Computed change in volume per atom and distance to the site's neighbours for lead-doped crystals

Below are 17 lead-doped crystals, each with its change in volume per atom and distance to the site's neighbours as calculated with PBE in VASP.

| crystal | crystal structure | defect | change in volume (%) | mean distance to neighbours (Å) |
|---|---|---|---|---|
| ScAlN2 | C2/m | Pb-doped, cell of 24 atoms | 8.0 | 2.40 |
| ZnAl2O4 | spinel | Pb-doped, cell of 28 atoms | 6.6 | 2.27 |
| Ga6AsP5 | Pm | Pb-doped, cell of 24 atoms | 4.2 | 2.66 |
| GaAlAs2 | Cm | Pb-doped, cell of 24 atoms | 4.0 | 2.75 |
| LiAgF2 | P3m1 | Pb-doped, cell of 36 atoms | 3.9 | 2.39 |
| MgAl3B8 | P6/mmm | Pb-doped, cell of 48 atoms | 3.8 | 2.70 |
| NaLiTa2O6 | R3 | Pb-doped, cell of 40 atoms | 3.1 | 2.60 |
| Cu5Ag3O4 | P2/m | Pb-doped, cell of 24 atoms | 3.0 | 2.44 |
| Al2PN | R3m | Pb-doped, cell of 28 atoms | 2.9 | 2.32 |
| AlAgO2 | R-3m | Pb-doped, cell of 28 atoms | 2.5 | 2.34 |
| InAlSb2 | R3m | Pb-doped, cell of 28 atoms | 1.8 | 2.96 |
| HfAl3 | I4/mmm | Pb-doped, cell of 36 atoms | 1.8 | 3.00 |
| CuInS2 | I-42d | Pb-doped, cell of 32 atoms | 1.6 | 2.73 |
| Ga3In3Sb4P2 | C222 | Pb-doped, cell of 24 atoms | 1.5 | 2.92 |
| GaInP2 | R3m | Pb-doped, −1% biaxial strain in the (0001) plane, cell of 32 atoms | 1.1 | 2.66 |
| Al3In5N8 | P3m1 | Pb-doped, cell of 48 atoms | 1.0 | 2.24 |
| YBiO4 | I4_1/amd | Pb-doped, cell of 24 atoms | 0.6 | 2.41 |

Of all entries, Pb-doped ScAlN2 reaches the largest change in volume per atom (8.0 %), while Pb-doped YBiO4 shows the smallest (0.6 %). We find no clear link between the change in volume per atom and the distance to the site's neighbours in this set. The 5 crystals that contain indium have a mean change in volume per atom of 1.4 %, the others a mean of 3.7 %.